**Calculated density of states near the Fermi level and work function for films with (0001) faces**

The values in the following table, the density of states near the Fermi level and work function of 8 films with (0001) faces, were obtained from PBE calculations in SIESTA.

```
crystal         crystal structure                     film  DOS within 0.2 eV of the Fermi level (states/eV per atom)  work function (eV)
Al3Fe2(0001)                    –  12 Å, Fe at the surface                                                       1.12                4.43
AlGa2Pt2(0001)                  –  10 Å, Al at the surface                                                       0.17                4.03
Mg3Au(0001)                 P-3c1                    8.6 Å                                                       0.29                2.69
Co(0001)                        –  12 Å, Co at the surface                                                       0.83                4.76
Mn3Sn(0001)              P6_3/mmc                    8.6 Å                                                       1.10                4.18
In2Ag3(0001)                    –  12 Å, In at the surface                                                       0.32                3.67
Al3Ni2(0001)                    –  12 Å, Ni at the surface                                                       0.60                4.29
Al(0001)                 P6_3/mmc                    4.6 Å                                                       0.61                3.92
```

Of the crystals in the table, Al3Fe2(0001) has the highest density of states near the Fermi level, at 1.12 states/eV per atom, while AlGa2Pt2(0001) has the lowest, at 0.17 states/eV per atom. Crystals with a larger work function tend to have a higher density of states near the Fermi level as well. Not every pair fits, however. Compared with In2Ag3(0001), AlGa2Pt2(0001) has the larger work function, 4.03 eV against 3.67 eV, and still its density of states near the Fermi level of 0.17 states/eV per atom is lower than the 0.32 states/eV per atom of In2Ag3(0001).